Below are 8 crystals that contain tin. For each one the table gives the maximum zone-centre phonon frequency without LO shift, density and mean nearest-neighbour distance, as calculated with rVV10 in the unnamed plane-wave code.

| crystal | max. phonon at Γ, no LO shift (cm⁻¹) | density (g/cm³) | mean nearest-neighbour distance (Å) |
|---|---|---|---|
| SnO (Pmn2_1) | 463.6 | 5.7 | 2.167 |
| SrSnO2 (Cmc2_1) | 519.7 | 5.6 | 2.241 |
| SrZrSnPbO6 (F-43m) | 791.7 | 7.0 | 2.244 |
| NbSn3S8 (P-3m1) | 321.5 | 4.2 | 2.562 |
| MgSnS2 (P4/nmm) | 373.6 | 3.2 | 2.618 |
| Sn2TeSeS2 (P3m1) | 283.1 | 5.2 | 2.770 |
| MoSnTe4 (P-6m2) | 259.0 | 6.8 | 2.965 |
| SnBiBr (P3m1) | 124.9 | 7.2 | 3.182 |

Of all entries, SnBiBr has the largest mean nearest-neighbour distance at 3.182 Å, and SnO has the smallest mean nearest-neighbour distance at 2.167 Å. There is a general tendency for the maximum zone-centre phonon frequency without LO shift to be lower in crystals whose mean nearest-neighbour distance is larger. Counterexample: SrZrSnPbO6, mean nearest-neighbour distance 2.244 Å, maximum zone-centre phonon frequency without LO shift 791.7 cm⁻¹, against SnO, mean nearest-neighbour distance 2.167 Å, maximum zone-centre phonon frequency without LO shift 463.6 cm⁻¹. The mean nearest-neighbour distance is larger for SrZrSnPbO6, the maximum zone-centre phonon frequency without LO shift higher.